# Mean nearest-neighbour distance, maximum zone-centre phonon frequency without LO shift and elastic constant C11 for crystals that contain tin

The mean nearest-neighbour distance, maximum zone-centre phonon frequency without LO shift and elastic constant C11 below were calculated for 16 crystals that contain tin with SevenNet-0, using SevenNet 0.13.0. Such calculations say nothing about whether every one of these crystals can be made, and some have been described only on paper.

| crystal | structure | mean nearest-neighbour distance (Å) | max. phonon at Γ, no LO shift (cm⁻¹) | C11 (GPa) |
|---|---|---|---|---|
| Li6In5Sn | P3m1 | 2.980 | 248.8 | 41.59 |
| Sn3Bi | I-42d | 3.113 | 102.9 | 55.50 |
| GeSn | zinc blende | 2.691 | 185.5 | 56.50 |
| SiGeSn2 | P3m1 | 2.544 | 306.8 | 64.67 |
| ErHgSn | half-Heusler | 2.980 | 118.5 | 66.16 |
| Mg2SnSe3 | P-3m1 | 2.819 | 273.4 | 83.15 |
| MnRuSn4 | I422 | 2.832 | 168.8 | 107.72 |
| MoSnPbO6 | P312 | 2.042 | 694.6 | 161.41 |
| BaAl2SnO6 | P4/mmm | 2.043 | 775.2 | 187.07 |
| ZnCuSn2O6 | R3 | 2.048 | 556.8 | 224.50 |
| ZnHgSn2O6 | R3 | 2.095 | 563.6 | 229.59 |
| Nb2SnO6 | P-3m1 | 2.087 | 714.6 | 240.48 |
| SrSn2PbO6 | P4/mmm | 2.226 | 695.5 | 270.34 |
| GeSn2N4 | R3m | 2.036 | 705.2 | 277.64 |
| Ti2SnPbO6 | Fm-3m | 2.145 | 785.8 | 282.87 |
| CaSn2PbO6 | P4/mmm | 2.207 | 744.4 | 284.70 |

The elastic constant C11 is mostly higher where the maximum zone-centre phonon frequency without LO shift is higher. Compare BaAl2SnO6 with SrSn2PbO6. With 775.2 cm⁻¹, BaAl2SnO6 has the higher maximum zone-centre phonon frequency without LO shift (against 695.5 cm⁻¹), yet its elastic constant C11 of 187.07 GPa is lower than the 270.34 GPa of SrSn2PbO6.

For the 8 crystals that contain oxygen, the mean elastic constant C11 comes to 235.12 GPa. The remaining crystals give 94.12 GPa. The highest elastic constant C11 belongs to CaSn2PbO6 (284.70 GPa), the lowest to Li6In5Sn (41.59 GPa).